**Calculated density, formation energy, band gap and mean nearest-neighbour distance, crystals of space group Fm-3m that contain hydrogen**

We calculate density, formation energy, band gap and mean nearest-neighbour distance for 11 crystals of space group Fm-3m that contain hydrogen with PBEsol, running GPAW 26.7.0, and list the results below.

| crystal | density (g/cm³) | formation energy (eV/atom) | band gap (eV) | mean nearest-neighbour distance (Å) |
|---|---|---|---|---|
| Cs2PtH6 | 4.497 | -0.4415 | 3.8 | 1.98 |
| Mg2OsH6 | 5.638 | -0.3958 | 3.3 | 1.83 |
| Ca2OsH6 | 5.029 | -0.6562 | 2.7 | 1.90 |
| Sr2FeH6 | 3.967 | -0.5778 | 1.2 | 1.83 |
| MgZnTl2H6 | 7.057 | 0.1591 | 0.6 | 2.05 |
| Li2MgZnH6 | 1.890 | -0.0690 | 0.5 | 1.94 |
| Rb2GaAuH6 | 5.787 | -0.0745 | 0.0 | 2.11 |
| K2GaAgH6 | 3.736 | -0.0859 | 0.0 | 2.06 |
| TiSnH6 | 2.743 | 0.3615 | 0.0 | 1.86 |
| Cs2MnTlH6 | 5.379 | -0.0335 | 0.0 | 2.09 |
| MgZnAg2H6 | 5.273 | 0.4395 | 0.0 | 1.95 |

The band gap and the formation energy tend to move in opposite directions: a larger band gap usually comes with a lower formation energy. Not every pair follows the pattern. For MgZnTl2H6 and K2GaAgH6, the band gaps are 0.6 eV and 0.0 eV, so MgZnTl2H6 has the larger band gap, yet the formation energies are 0.1591 eV/atom and -0.0859 eV/atom, and the formation energy of MgZnTl2H6 is the higher one. These calculations do not show whether all of these crystals can be made, and some exist only on paper.